Degree of spin polarisation near the Fermi level, formation energy, density of states near the Fermi level and maximum atomic spin moment of crystals of space group Fm-3m

Here we turn to 8 crystals of space group Fm-3m. Their degree of spin polarisation near the Fermi level, formation energy, density of states near the Fermi level and maximum atomic spin moment, as calculated with PBEsol in VASP, are listed in the table that follows.

```
crystal    degree of spin polarisation (%)  formation energy (eV/atom)  DOS within 0.2 eV of the Fermi level (states/eV per atom)  max. spin moment of an atom (μB)
FeAu7                                67.82                        0.12                                                       1.00                              3.04
CrNi3                                32.75                        0.12                                                       1.14                              1.31
FeCoNi6                              76.28                       -0.03                                                       1.21                              2.81
Sr2FeWSe6                            12.01                       -0.67                                                       0.80                              3.00
Sr2CuSbO6                            10.52                       -1.91                                                       0.33                              0.10
SrMn2PbO6                            96.72                       -1.92                                                       0.21                              2.73
Rb2MnAgF6                           100.00                       -2.34                                                       0.21                              3.73
Ba2CoWO6                             99.93                       -2.42                                                       0.46                              2.59
```

If we separate out the 3 crystals that contain oxygen, their mean formation energy comes to -2.08 eV/atom, compared with -0.56 eV/atom for the others. We can see a general tendency here: where the formation energy is higher, the density of states near the Fermi level is mostly higher as well. SrMn2PbO6 is one case that doesn't fit. Its formation energy of -1.92 eV/atom is higher than the -2.42 eV/atom of Ba2CoWO6. Its density of states near the Fermi level of 0.21 states/eV per atom is lower than the 0.46 states/eV per atom of Ba2CoWO6.